Minimum direct gaps of crystals that contain antimony

Here are 10 crystals that contain antimony. The columns show minimum direct gaps. These are calculated values. The method is LDA, and the program is FLEUR. Before these calculations, the structures were relaxed. The method for that step was PBEsol. The mean atomic mass comes straight from the chemical formula. It is not part of the calculations.

```
crystal        structure  minimum direct gap (eV)  mean atomic mass (u)
AlGa2SbAs2         I-4m2                     0.15                  73.0
Ga4SbAsP2           Pmm2                     0.26                  67.2
Al2GaSbP2           P3m1                     0.50                  51.2
LiSbTe2             R-3m                     0.70                  96.0
Al3Sb2P            I-4m2                     0.78                  59.2
TaSbO4              Cmmm                     0.82                  61.1
Al3Sb2As           I-4m2                     0.86                  66.6
Al4SbAs3           I-42m                     1.02                  56.8
Al5SbAs4           I-4m2                     1.10                  55.6
LuNiSb      half-Heusler                     1.22                 118.5
```

There is no clear trend between the minimum direct gap and the mean atomic mass. High and low values are mixed. Calculations like these leave one question open. Can each crystal actually be made? They do not say, and some crystals here are only predicted.